Comparing ionisation energy, band gap and electron affinity across films that contain aluminium

Here we look at 7 films that contain aluminium. For each one the table gives ionisation energy, band gap and electron affinity, calculated with PBEsol using SIESTA. The crystal structures were relaxed beforehand with PBE, a different method from the one used for these values.

```
crystal           crystal structure   film  ionisation energy (eV)  band gap (eV)  electron affinity (eV)
YAl3N4(11-20)                  P3m1  8.2 Å                   4.455           2.23                   2.220
ScAlN2(110)                  P4/mmm  6.5 Å                   3.600           1.25                   2.353
AlBN2(010)                       Cm  6.8 Å                   4.617           1.89                   2.722
Al4C3(10-11)                   R-3m  8.7 Å                   4.230           1.35                   2.882
Al3Ga2As5(11-20)                R3m  4.1 Å                   5.403           1.83                   3.571
AlGa2Sb3(11-20)                P3m1  4.4 Å                   4.855           1.18                   3.678
AlGa5P6(010)                     Cm  5.8 Å                   5.413           0.44                   4.977
```

Of all the crystals here, YAl3N4(11-20) has the largest band gap, with 2.23 eV. The smallest band gap is found for AlGa5P6(010), with 0.44 eV. Most crystals with a larger electron affinity have a smaller band gap. This is a tendency, not a strict rule.

Al3Ga2As5(11-20) and ScAlN2(110) go against this tendency. Al3Ga2As5(11-20) has the larger electron affinity of the two (3.571 eV and 2.353 eV), but its band gap of 1.83 eV is larger than that of ScAlN2(110), which is 1.25 eV. Averaged over the 3 crystals that contain nitrogen, the band gap is 1.79 eV. Averaged over all other crystals, it is 1.20 eV.